For 18 crystals that contain strontium, band gaps were calculated with CP2K at the PBE level, and the results are collected below. Before these calculations, all structures were relaxed with LDA. The mean atomic mass is not a calculated result but follows from the formula. Calculations of this kind do not show whether all of these crystals can be made, and some exist only on paper.

| crystal | mean atomic mass (u) | band gap (eV) |
|---|---|---|
| SrNbTeO2 (P4/mmm) | 68 | 0.00 |
| Sr2MgWO6 (I4/m) | 48 | 3.18 |
| SrNbSeO2 (P4/mmm) | 58 | 0.00 |
| Sr2ZrHfS5O (Cm) | 62 | 0.62 |
| BaSrZrPbO6 (Pmmm) | 62 | 1.91 |
| BaSrTi2O6 (Fm-3m) | 42 | 1.91 |
| SrCaHf2O6 (P4/mmm) | 58 | 3.87 |
| Sr3ZrTi2O9 (P-3m1) | 40 | 2.24 |
| BaSr2Ti3O9 (P-3m1) | 40 | 1.90 |
| SrCuPbO3 (Imm2) | 68 | 0.00 |
| BaSrHfSnO6 (P4/mmm) | 62 | 2.30 |
| Sr3ZrHf2O9 (P4/mmm) | 57 | 3.64 |
| BaSrTiSnO6 (F-43m) | 49 | 3.22 |
| SrHf2PbO6 (Amm2) | 75 | 3.73 |
| BaSrZr2O6 (Fm-3m) | 50 | 3.39 |
| SrNbSO2 (P4/mmm) | 49 | 0.00 |
| Sr2ZrHfO6 (I4/m) | 54 | 4.11 |
| SrCaHf2O6 (Amm2) | 58 | 4.00 |

Similar mean atomic masses do not mean similar band gaps, as SrNbSeO2 and Sr3ZrHf2O9 show with 58 u and 57 u against 0.00 eV and 3.64 eV. As far as this table goes, knowing the mean atomic mass says little about the band gap. Taking the 3 crystals that contain niobium separately, their mean band gap is 0.00 eV, and that of the others 2.67 eV.